## Values of minimum direct gap and surface energy in films that contain selenium

All values in the table were calculated with r2SCAN+D3(BJ) using the unnamed code. They cover the minimum direct gap and surface energy of 7 films that contain selenium.

| crystal | crystal structure | film | minimum direct gap (eV) | surface energy (J/m²) |
|---|---|---|---|---|
| Sr5TeSe4(001) | I4/m | 9.4 Å | 2.63 | 0.492 |
| Zn4CdTe4Se(100) | Imm2 | 8.6 Å | 2.20 | 0.447 |
| ZnCdSeS(11-20) | R3m | 12.0 Å | 1.92 | 0.417 |
| Ba2HfSe4(100) | I4/mmm | 12.8 Å | 1.25 | 0.561 |
| SrAgBiSe3(010) | P2_1/m | 6.3 Å | 1.17 | 0.772 |
| Ag2HgGeSe4(100) | I-42m | 11.8 Å | 1.16 | 0.536 |
| BaSe2(010) | C2/c | 7.2 Å | 1.05 | 0.723 |

SrAgBiSe3(010) marks the upper end of the surface energy range with 0.772 J/m², and ZnCdSeS(11-20) the lower end with 0.417 J/m². Surface energy and minimum direct gap mostly move in opposite directions in this set. The trend does not hold for Sr5TeSe4(001) compared with ZnCdSeS(11-20). With a surface energy of 0.492 J/m² against 0.417 J/m², Sr5TeSe4(001) still has the larger minimum direct gap, 2.63 eV against 1.92 eV.